This report covers 12 crystals of space group Pnma. For each of them I calculated the longitudinal speed of sound and transverse speed of sound with PBEsol in Quantum ESPRESSO, and the table gives the values.

```
crystal,longitudinal speed of sound (km/s),transverse speed of sound (km/s)
ZrPtSi,5.667,3.20
Ba2Si,3.067,1.70
MgH2,7.758,4.24
ZrPdSi,6.319,3.58
BaCl2,3.508,1.75
LaSi,4.829,2.75
BaBr2,2.904,1.45
TiPdSi,6.659,3.69
HfPdSi,5.405,3.04
TlAgTe,2.614,1.13
SrZrO3,7.052,3.97
HfPtSi,5.030,2.81
```

Ordering the table by transverse speed of sound gives the same sequence as ordering it by longitudinal speed of sound, without a single exception. Averaged over the 3 crystals that contain barium, the longitudinal speed of sound is 3.160 km/s. For the rest it is 5.704 km/s.